# Crystals that contain manganese: degree of spin polarisation near the Fermi level, Fermi velocity and maximum atomic spin moment

In the table below, 10 crystals that contain manganese are listed together with their degree of spin polarisation near the Fermi level, Fermi velocity and maximum atomic spin moment, which were calculated with PBE using Quantum ESPRESSO. All calculations were performed on structures previously relaxed with PBEsol. The mean atomic mass in the table is not a result of the calculations but follows from the formula.

```json
[
  {"crystal": "MnBi", "structure": "NiAs type", "degree of spin polarisation (%)": 4.15, "mean atomic mass (u)": 131.96, "mean Fermi velocity (×10⁵ m/s)": 5.415, "max. spin moment of an atom (μB)": 3.46},
  {"crystal": "MnNiPtGe", "structure": "F-43m", "degree of spin polarisation (%)": 18.47, "mean atomic mass (u)": 95.34, "mean Fermi velocity (×10⁵ m/s)": 4.818, "max. spin moment of an atom (μB)": 3.56},
  {"crystal": "MnNiTe2", "structure": "P-3m1", "degree of spin polarisation (%)": 15.71, "mean atomic mass (u)": 92.21, "mean Fermi velocity (×10⁵ m/s)": 4.471, "max. spin moment of an atom (μB)": 3.42},
  {"crystal": "MnRh", "structure": "CsCl type", "degree of spin polarisation (%)": 79.83, "mean atomic mass (u)": 78.92, "mean Fermi velocity (×10⁵ m/s)": 4.125, "max. spin moment of an atom (μB)": 3.43},
  {"crystal": "MnAs", "structure": "NiAs type", "degree of spin polarisation (%)": 16.62, "mean atomic mass (u)": 64.93, "mean Fermi velocity (×10⁵ m/s)": 3.458, "max. spin moment of an atom (μB)": 2.59},
  {"crystal": "MnFePt2", "structure": "Pmmm", "degree of spin polarisation (%)": 20.72, "mean atomic mass (u)": 125.24, "mean Fermi velocity (×10⁵ m/s)": 3.448, "max. spin moment of an atom (μB)": 3.48},
  {"crystal": "MnFe2", "structure": "Fmmm", "degree of spin polarisation (%)": 45.87, "mean atomic mass (u)": 55.54, "mean Fermi velocity (×10⁵ m/s)": 3.019, "max. spin moment of an atom (μB)": 2.16},
  {"crystal": "MnRu2Si", "structure": "Heusler", "degree of spin polarisation (%)": 95.16, "mean atomic mass (u)": 71.29, "mean Fermi velocity (×10⁵ m/s)": 3.017, "max. spin moment of an atom (μB)": 2.84},
  {"crystal": "MnO", "structure": "P4_2/mmc", "degree of spin polarisation (%)": 7.45, "mean atomic mass (u)": 35.47, "mean Fermi velocity (×10⁵ m/s)": 2.789, "max. spin moment of an atom (μB)": 2.77},
  {"crystal": "MnFeCoNi", "structure": "P4mm", "degree of spin polarisation (%)": 21.20, "mean atomic mass (u)": 57.10, "mean Fermi velocity (×10⁵ m/s)": 2.641, "max. spin moment of an atom (μB)": 2.34}
]
```

Crystals with a higher Fermi velocity mostly have a higher mean atomic mass as well. An exception is found in MnNiTe2 and MnFePt2: MnNiTe2 has the higher Fermi velocity of the two (4.471 ×10⁵ m/s against 3.448 ×10⁵ m/s), yet its mean atomic mass is lower than that of MnFePt2 (92.21 u against 125.24 u).